Each row of the table corresponds to one of 12 crystals that contain lead and gives its density and band gap. The values were calculated with LDA using Quantum ESPRESSO. Measured band gaps are usually larger than those calculated with LDA.

```
crystal	structure	density (g/cm³)	band gap (eV)
MgTi2PbO6	I4mm	5.8	1.93
Y6GaPbBC	P4mm	6.1	0.00
YPb3	Cu3Au type	11.0	0.00
LaPbS2	P4/mmm	6.9	0.00
Y3PbC	Pm-3m	7.2	0.00
BaZr2PbO6	Pmm2	7.3	3.38
Sn3PbTe2Se2	I4/mmm	7.1	0.00
Ba4Hf2TiPbO12	I4/mmm	8.2	2.15
BaSrZrPbO6	Pmmm	7.1	1.95
PbZrO3	cubic perovskite	8.3	2.37
BaZr2PbO6	Amm2	7.3	3.45
BaPb3	Cu3Au type	10.3	0.00
```

The band gaps do not follow the densities in any clear way across this set.